For 10 sheets that contain sulfur, the ionisation energy, energy above the bulk, electron affinity and minimum direct gap were calculated with r2SCAN+D3(BJ)-ATM. The program used was the unnamed code. The table below shows the results.

| crystal | form | ionisation energy (eV) | energy above the bulk (J/m²) | electron affinity (eV) | minimum direct gap (eV) |
|---|---|---|---|---|---|
| CaBiS2F | 2 layers | 5.027 | 0.51 | 4.205 | 0.8 |
| V2Pd3S8 | 3 layers | 6.827 | 0.41 | 5.499 | 1.4 |
| MoSeS | 4 layers | 5.335 | 0.31 | 4.165 | 1.6 |
| ZrS3 | 2 layers | 6.291 | 0.30 | 4.804 | 1.5 |
| ZrHfS4 | 3 layers | 6.728 | 0.27 | 5.275 | 1.5 |
| Li3AlGa2S6 | single layer | 7.304 | 0.24 | 4.064 | 3.3 |
| ZrHfSn2S8 | single layer | 6.930 | 0.24 | 5.259 | 1.9 |
| SnS2 | 2 layers | 7.088 | 0.23 | 5.165 | 2.1 |
| BiSbS3 | single layer | 6.097 | 0.22 | 5.016 | 1.6 |
| GaS | 4 layers | 5.960 | 0.22 | 3.851 | 2.5 |

In general, the energy above the bulk is lower where the minimum direct gap is larger, although there are exceptions. Compare Li3AlGa2S6 and BiSbS3. Li3AlGa2S6 has the larger minimum direct gap, 3.3 eV against 1.6 eV. Its energy above the bulk, however, is higher: 0.24 J/m² against 0.22 J/m².